Substitution energy, change in volume per atom and distance to the site's neighbours calculated for selenium-doped crystals

We consider 9 selenium-doped crystals. Their substitution energy, change in volume per atom and distance to the site's neighbours were calculated at the PBEsol level with Quantum ESPRESSO 7.5 and are listed in the table.

| crystal | crystal structure | defect | substitution energy (eV) | change in volume (%) | mean distance to neighbours (Å) |
|---|---|---|---|---|---|
| Sr2AsF | P4/mmm | Se-doped, −3% biaxial strain in the (001) plane, cell of 32 atoms | -0.75 | -0.2 | 3.23 |
| Na3ClO | Pm-3m | Se-doped, cell of 40 atoms | 2.48 | 0.5 | 3.11 |
| NbP | Imm2 | Se-doped, +0.75% biaxial strain in the (100) plane, cell of 36 atoms | 0.44 | 0.2 | 2.57 |
| InPd5P | P4/mmm | Se-doped, cell of 28 atoms | 1.57 | 1.5 | 2.48 |
| TiN | I4/mmm | Se-doped, −0.75% biaxial strain in the (001) plane, cell of 32 atoms | 5.97 | 2.4 | 2.33 |
| Tl3AsS3 | R3m | Se-doped, cell of 28 atoms | 1.32 | -0.7 | 2.26 |
| Si3N4 | P6_3/m | Se-doped, cell of 28 atoms | 6.46 | 5.1 | 2.26 |
| ZrSi2Ge3N8 | R-3m | Se-doped, cell of 28 atoms | 3.65 | 6.4 | 2.21 |
| B3AsN2 | P3m1 | Se-doped, cell of 24 atoms | 0.87 | 0.1 | 2.04 |

The highest substitution energy in the table belongs to Se-doped Si3N4 (6.46 eV), and the lowest to Se-doped Sr2AsF (-0.75 eV). A higher substitution energy is mostly accompanied by a larger change in volume per atom in this set, though not in every case. Se-doped Tl3AsS3 runs against this trend. Its substitution energy is higher than that of Se-doped NbP (1.32 eV against 0.44 eV), yet its change in volume per atom is smaller (-0.7 % against 0.2 %). A mean substitution energy of 4.24 eV is found for the 4 crystals that contain nitrogen, compared with 1.01 eV for the rest.